Effective electron mass, formation energy and volume per atom for a set of crystals that contain arsenic

For 12 crystals that contain arsenic, the effective electron mass, formation energy and volume per atom were calculated with PBEsol in VASP 6.6.1, and the results are collected in the table.

| crystal | electron mass (mₑ) | formation energy (eV/atom) | volume per atom (Å³) |
|---|---|---|---|
| Si2AsP3O14 (P1) | 0.729 | -2.168 | 9.81 |
| AlAsO4 (P3_121) | 0.507 | -2.033 | 13.90 |
| Ag6AsPS6 (R3) | 0.453 | -0.096 | 20.31 |
| Ca6As2Br3Cl3 (P4mm) | 0.397 | -1.964 | 27.56 |
| Al5GaAsPN4 (P3) | 0.193 | -0.777 | 13.71 |
| Na2Mg2SbAs (Pmma) | 0.141 | -0.559 | 24.91 |
| AlGaAsN (I2_12_12_1) | 0.139 | -0.533 | 15.80 |
| Li4Zn4As3P (P-43m) | 0.077 | -0.510 | 16.51 |
| GaAlAs2 (P-4m2) | 0.071 | -0.370 | 22.82 |
| Al3GaInAs5 (Pm) | 0.069 | -0.347 | 23.84 |
| AlGa2In2As3P2 (Cm) | 0.052 | -0.298 | 23.65 |
| AlGa3SbAs3 (Pmm2) | 0.030 | -0.273 | 24.12 |

Of the crystals in the table, Ag6AsPS6 has the highest formation energy at -0.096 eV/atom, and Si2AsP3O14 has the lowest, at -2.168 eV/atom. Crystals with a larger effective electron mass tend to have a lower formation energy.

Ag6AsPS6 and Li4Zn4As3P go against this tendency. The effective electron mass of Ag6AsPS6 is larger (0.453 mₑ against 0.077 mₑ), while its formation energy is higher: -0.096 eV/atom against -0.510 eV/atom. Of the crystals listed, 6 contain gallium. Their mean formation energy is -0.433 eV/atom, while that of the others is -1.222 eV/atom.